## Density of states near the Fermi level and Fermi velocity of elemental crystals

This table brings together 10 elemental crystals and their density of states near the Fermi level and Fermi velocity. The numbers come from PBE+SOC calculations run in Elk 10.4.9. The structures used here come from an earlier relaxation with PBEsol.

```
crystal,DOS within 0.2 eV of the Fermi level (states/eV per atom),mean Fermi velocity (×10⁵ m/s)
Sn (Pm-3m),0.531,13.341
Os (hcp),0.602,7.691
W (bcc),0.429,7.954
Pd (fcc),2.054,2.887
Au (fcc),0.298,12.929
Sb (Pm-3m),0.499,15.238
Rb (bcc),0.887,7.336
Sn (I4/mmm),0.524,15.053
Ni (fcc),1.579,2.897
Cu (P6_3/mmc),0.317,10.220
```

If you sort the crystals by Fermi velocity, the density of states near the Fermi level generally falls as you go, if not at every single step. Not every crystal fits, though. Sn (Pm-3m) has a higher Fermi velocity than W (13.341 ×10⁵ m/s against 7.954 ×10⁵ m/s), yet a higher density of states near the Fermi level (0.531 states/eV per atom against 0.429 states/eV per atom).

Sb and Au also go against the trend: Sb has the higher Fermi velocity (15.238 ×10⁵ m/s against 12.929 ×10⁵ m/s), yet its density of states near the Fermi level of 0.499 states/eV per atom is higher than the 0.298 states/eV per atom of Au. Looking down the Fermi velocity column, the largest value belongs to Sb (15.238 ×10⁵ m/s) and the smallest to Pd (2.887 ×10⁵ m/s).